Exercise: mean nearest-neighbour distance and formation energy for crystals that contain sulfur

We look at 14 crystals that contain sulfur. The table gives their mean nearest-neighbour distance and formation energy. The values were calculated in VASP with r2SCAN.

| crystal | structure | mean nearest-neighbour distance (Å) | formation energy (eV/atom) |
|---|---|---|---|
| CdCu2SnSe2S2 | Amm2 | 2.3902 | -0.488 |
| TiWSeS | P3m1 | 2.4785 | -0.543 |
| Pb2TeS | R-3m | 3.0759 | -0.571 |
| InAgS2 | I-42d | 2.5000 | -0.580 |
| Zn4Te2SeS | P-42m | 2.4596 | -0.694 |
| Cd4TeSe2S | P-42m | 2.6296 | -0.696 |
| Zn3Cd5Se4S4 | Cm | 2.4914 | -0.783 |
| ZnCd5SeS5 | P2 | 2.4733 | -0.809 |
| KInTeS | Pmm2 | 2.7305 | -0.873 |
| Rb2Ni3S4 | Fmmm | 2.4653 | -0.889 |
| Al4Cd2S7O | R3m | 2.2952 | -1.251 |
| TaNbW2S5O3 | Cm | 2.1545 | -1.297 |
| Sc2ZnS4 | spinel | 2.4185 | -1.857 |
| Sr3SeS2 | P-3m1 | 3.0512 | -2.432 |

There is no clear connection between the formation energy and the mean nearest-neighbour distance in these data. The formation energy ranges from -2.432 eV/atom for Sr3SeS2 to -0.488 eV/atom for CdCu2SnSe2S2.